# Density of states near the Fermi level, mean nearest-neighbour distance and layer spacing in a set of sheets that contain tin

The table below lists the density of states near the Fermi level, mean nearest-neighbour distance and layer spacing of 8 sheets that contain tin, and every value in it was calculated with PBE+D3(BJ) in GPAW 26.7.0.

```
crystal	DOS within 0.2 eV of the Fermi level (states/eV per atom)	mean nearest-neighbour distance (Å)	layer spacing (Å)
VSnSe4	0.485	2.531	5.8271
NbSnS4	0.440	2.475	5.6348
HgSnSe3	0.432	2.720	9.3057
TaSnS4	0.401	2.485	5.6702
NbWSn2S8	0.379	2.450	5.7827
VSnS4	0.374	2.397	5.5135
CdSnS3	0.262	2.559	8.5592
HfSnSe4	0.216	2.687	6.1276
```

The layer spacing and the density of states near the Fermi level do not seem to follow each other in any clear way for the crystals listed. Of all the crystals listed, VSnSe4 has the highest density of states near the Fermi level (0.485 states/eV per atom) and HfSnSe4 the lowest (0.216 states/eV per atom).